### Formation energy and elastic constant C12 across a set of crystals of space group P4/mmm

For 8 crystals of space group P4/mmm, the table gives the formation energy and elastic constant C12 obtained from PBEsol calculations in the unnamed plane-wave code.

```
crystal,formation energy (eV/atom),C12 (GPa)
PdRu,0.262,182.84
Re3W,0.211,217.52
TaNbRu2,-0.260,151.74
Ta2PtW,-0.281,169.31
Cd2SeS,-0.503,62.01
Ag2ClF,-0.619,62.74
Zr2TiNbN4,-1.696,135.02
ScAlBi2O6,-2.115,131.49
```

Of all entries, Re3W shows the highest elastic constant C12 and Cd2SeS the lowest, with 217.52 GPa and 62.01 GPa respectively. Where the elastic constant C12 is higher, the formation energy is usually higher too. With an elastic constant C12 of 135.02 GPa, Zr2TiNbN4 exceeds Cd2SeS (62.01 GPa) in this respect, yet the formation energy of Zr2TiNbN4, -1.696 eV/atom, is lower than that of Cd2SeS, -0.503 eV/atom.